# Calculated transverse speed of sound and Poisson's ratio of crystals of four elements

Using the unnamed code, the transverse speed of sound and Poisson's ratio were calculated at the PBEsol level for 9 crystals of four elements, and the values are summarised in the following table.

| crystal | structure | transverse speed of sound (km/s) | Poisson's ratio |
|---|---|---|---|
| Ta3Mo3C4N2 | P2 | 4.37 | 0.235 |
| ZrHfTi4N6 | C2/m | 4.93 | 0.236 |
| Zn2SiGeP4 | I-4 | 3.72 | 0.248 |
| Ba2Ag2BiAs | P-6m2 | 1.91 | 0.252 |
| HfTi2WSi4 | Pm | 3.53 | 0.262 |
| In4I2BrCl | Cm | 1.30 | 0.310 |
| Ca2TiMn2O8 | C2/m | 3.91 | 0.312 |
| Co2NiCuSn4 | C2/m | 2.43 | 0.318 |
| SrBiClO2 | Cmcm | 1.63 | 0.336 |

At 0.336, the Poisson's ratio of SrBiClO2 is the highest in the set. The lowest value, 0.235, belongs to Ta3Mo3C4N2. In general, the transverse speed of sound tends to be lower where the Poisson's ratio is higher. This tendency is not without exceptions. Ca2TiMn2O8 has a higher Poisson's ratio than Ba2Ag2BiAs (0.312 against 0.252), yet its transverse speed of sound is higher (3.91 km/s against 1.91 km/s). With Poisson's ratios of 0.310 and 0.312, In4I2BrCl and Ca2TiMn2O8 are nearly matched, but the transverse speed of sound of In4I2BrCl is 1.30 km/s and that of Ca2TiMn2O8 is 3.91 km/s.